**Calculated band gap and formation energy for crystals of 5 elements**

Using Quantum ESPRESSO 7.5 with PBEsol, the band gap and formation energy were calculated for 6 crystals of 5 elements. The table below shows what came out. Unlike the other columns, the mean atomic mass needs no calculation of this kind. We can work it out from the formula alone.

| crystal | structure | band gap (eV) | formation energy (eV/atom) | mean atomic mass (u) |
|---|---|---|---|---|
| MgZnAlGa3O8 | R3m | 3.15 | -2.25 | 32.42 |
| Sc4Al2GaInN8 | Cmmm | 0.80 | -1.30 | 33.15 |
| BaMoAsPO8 | Cm | 0.00 | -2.08 | 38.93 |
| La2C2BrN4Cl | P-1 | 3.30 | -1.29 | 47.32 |
| Al4GaSb2AsP2 | C2 | 0.70 | -0.29 | 55.80 |
| Ca2MgHgI2N2 | Cmm2 | 0.83 | -0.74 | 73.36 |

As a rule, crystals with a higher mean atomic mass also have a higher formation energy, though the rule does not hold in every case. BaMoAsPO8 does not follow this pattern. Its mean atomic mass of 38.93 u is higher than the 33.15 u of Sc4Al2GaInN8, yet its formation energy, -2.08 eV/atom, is lower than that of Sc4Al2GaInN8 (-1.30 eV/atom).